**Lattice parameter a and lattice thermal conductivity at 300 K of crystals of space group P3m1**

Below are lattice parameter a and lattice thermal conductivity at 300 K of 9 crystals of space group P3m1. All values were calculated with PBEsol using the unnamed plane-wave code.

```
crystal   a (Å)  lattice thermal conductivity at 300 K (W/(m K))
GaIn5Sb6   4.55                                                8
SiGe2Pb3   4.44                                               12
SiGe2Sn3   4.30                                               30
GaIn5As6   4.24                                               13
GaIn3As4   4.22                                               13
GaIn5P6    4.10                                               35
GaIn5N6    3.48                                               52
GaIn3N4    3.45                                               58
SiGe2C3    3.18                                              186
```

Of all entries, SiGe2C3 reaches the highest lattice thermal conductivity at 300 K (186 W/(m K)), while GaIn5Sb6 has the lowest (8 W/(m K)). A larger lattice parameter a tends to go with a lower lattice thermal conductivity at 300 K in this set. Compare SiGe2Sn3 with GaIn3As4: lattice parameter a 4.30 Å and 4.22 Å, lattice thermal conductivity at 300 K 30 W/(m K) and 13 W/(m K). Here the larger lattice parameter a comes with the higher lattice thermal conductivity at 300 K.